The table lists the effective hole mass, mean nearest-neighbour distance and density of 6 crystals that contain selenium, which we calculate with AM05 in Quantum ESPRESSO.

| crystal | structure | hole mass (mₑ) | mean nearest-neighbour distance (Å) | density (g/cm³) |
|---|---|---|---|---|
| ZnSe | zinc blende | 0.230 | 2.44 | 5.4 |
| Zn2TeSe | P-4m2 | 0.191 | 2.51 | 5.5 |
| Cd2SeS | P-4m2 | 0.216 | 2.56 | 5.2 |
| ZnCdTeSe | Pmm2 | 0.147 | 2.57 | 5.6 |
| Cd2TeSe | P-4m2 | 0.123 | 2.71 | 5.7 |
| MgSe | rock salt | 0.346 | 2.73 | 4.2 |

Where the density is higher, the effective hole mass is usually smaller. An exception is ZnSe, whose density of 5.4 g/cm³ is higher than that of Cd2SeS (5.2 g/cm³), while its effective hole mass, 0.230 mₑ, is larger than that of Cd2SeS, 0.216 mₑ. For the 3 crystals that contain tellurium, the mean effective hole mass is 0.154 mₑ, while the remaining crystals average 0.264 mₑ. The effective hole mass ranges from 0.123 mₑ for Cd2TeSe to 0.346 mₑ for MgSe.